## Calculated elastic constant C33, elastic constant C44 and lattice parameter a of crystals of space group P4/nmm that contain nitrogen

This table holds calculated elastic constant C33, elastic constant C44 and lattice parameter a for 11 crystals of space group P4/nmm that contain nitrogen. The calculations used PBE as implemented in VASP.

\begin{tabular}{lrrr}
\hline
crystal & C33 (GPa) & C44 (GPa) & a (Å) \\
\hline
HfTiN2 & 509.5 & 132 & 3.125 \\
TaVN & 429.2 & 123 & 3.070 \\
TaRuN & 414.1 & 131 & 3.023 \\
TaNbN & 364.4 & 87 & 3.147 \\
YScN2 & 334.9 & 135 & 3.356 \\
ScInN2 & 281.3 & 130 & 3.264 \\
YInN2 & 280.6 & 112 & 3.443 \\
InAlN2 & 256.6 & 85 & 3.154 \\
SrGeN2 & 186.0 & 54 & 3.826 \\
SrTiN2 & 179.3 & 54 & 3.898 \\
BaZnNF & 140.9 & 14 & 3.825 \\
\hline
\end{tabular}

In most cases, the elastic constant C33 is lower where the lattice parameter a is larger. HfTiN2 has a larger lattice parameter a than TaRuN (3.125 Å against 3.023 Å). Its elastic constant C33 is nevertheless higher: 509.5 GPa against 414.1 GPa. Similar lattice parameter a, different elastic constant C33: HfTiN2 with 3.125 Å and 509.5 GPa, InAlN2 with 3.154 Å and 256.6 GPa. For SrTiN2 the lattice parameter a is 3.898 Å, the largest lattice parameter a listed. For TaRuN it is 3.023 Å, the smallest lattice parameter a listed. Averaged over the 3 crystals that contain tantalum, the lattice parameter a is 3.080 Å. Averaged over the others, it is 3.486 Å.